**Calculated maximum atomic spin moment and gap between filled and empty levels of nitrogen interstitials**

Calculated with PBEsol in VASP 6.6.1, the maximum atomic spin moment and gap between filled and empty levels of 10 nitrogen interstitials are collected in the table below.

| crystal | crystal structure | defect | max. spin moment of an atom (μB) | gap between filled and empty levels (eV) |
|---|---|---|---|---|
| GaN | wurtzite | N interstitial, cell of 37 atoms | 0.37 | 0.00 |
| YSc2InN4 | Pmmm | N interstitial, cell of 33 atoms | 0.26 | 0.00 |
| GaAlN2 | P3m1 | N interstitial, cell of 49 atoms | 0.26 | 0.00 |
| YScN2 | P3m1 | N interstitial, cell of 37 atoms | 0.22 | 0.00 |
| Al6P5N | P31m | N interstitial, cell of 37 atoms | 0.25 | 0.23 |
| ScAlN2 | P3m1 | N interstitial, cell of 37 atoms | 0.27 | 0.28 |
| Hf3Ge3N8 | R3 | N interstitial, cell of 29 atoms | 0.27 | 0.31 |
| AlBN2 | Pm | N interstitial, cell of 33 atoms | 0.32 | 0.32 |
| ScAl2In3N6 | Cm | N interstitial, cell of 37 atoms | 0.37 | 0.32 |
| MnTe | Cmc2_1 | N interstitial, cell of 33 atoms | 4.07 | 0.51 |

As a general tendency, a larger maximum atomic spin moment goes with a larger gap between filled and empty levels in this table. Against the tendency, the N interstitial in GaN shows a larger maximum atomic spin moment than the N interstitial in ScAlN2 (0.37 μB vs. 0.27 μB), while its gap between filled and empty levels is smaller (0.00 eV vs. 0.28 eV).